## How crystals of space group R-3m that contain oxygen compare in band gap, longitudinal speed of sound and transverse speed of sound

Each of the 8 crystals of space group R-3m that contain oxygen in this table comes with its band gap, longitudinal speed of sound and transverse speed of sound, as calculated with r2SCAN in the unnamed code.

| crystal | band gap (eV) | longitudinal speed of sound (km/s) | transverse speed of sound (km/s) |
|---|---|---|---|
| AlGaAu2O4 | 0.5 | 5.28 | 2.614 |
| GaCuO2 | 1.3 | 6.47 | 3.250 |
| AlGaCu2O4 | 1.7 | 7.02 | 3.643 |
| LiCoO2 | 1.9 | 7.67 | 4.472 |
| ScAuO2 | 2.2 | 5.04 | 2.319 |
| CaHgO2 | 2.8 | 3.89 | 1.605 |
| La4Zr3HfO14 | 4.6 | 6.71 | 3.737 |
| La4ZrHf3O14 | 4.7 | 6.33 | 3.538 |

No crystal in the table exceeds the band gap of La4ZrHf3O14, at 4.7 eV, and none falls below that of AlGaAu2O4, at 0.5 eV. Sorting the crystals by band gap does not bring any clear order to their longitudinal speeds of sound. The 3 crystals that contain gallium have a mean band gap of 1.2 eV, compared with 3.2 eV for the rest.